### Table of electron affinity and minimum direct gap for films with (11-20) faces

This report covers 7 films with (11-20) faces. Their electron affinity and minimum direct gap were obtained from revPBE calculations carried out with GPAW 26.7.0. Before these calculations, the structures had already been relaxed with PBE.

```
crystal,crystal structure,film,electron affinity (eV),minimum direct gap (eV)
CaClF(11-20),P6_3/mmc,5.9 Å,1.66,4.93
BN(11-20),wurtzite,7.7 Å,2.47,4.28
KNaCl2(11-20),R-3m,6.4 Å,1.52,4.11
Zn3CdSe2S2(11-20),P3m1,8.0 Å,3.79,2.03
AlInAsP(11-20),R3m,8.2 Å,3.83,1.54
GaAlSb2(11-20),R3m,4.4 Å,3.45,1.52
NaBiSeS(11-20),R3m,6.2 Å,3.80,0.78
```

Crystals with a larger electron affinity tend to have a smaller minimum direct gap, though this is not a strict rule. Compare CaClF(11-20) with KNaCl2(11-20). Although CaClF(11-20) has a larger electron affinity (1.66 eV versus 1.52 eV), its minimum direct gap is larger (4.93 eV versus 4.11 eV). Sorted from the largest minimum direct gap to the smallest minimum direct gap, the list starts with CaClF(11-20) at 4.93 eV and ends with NaBiSeS(11-20) at 0.78 eV.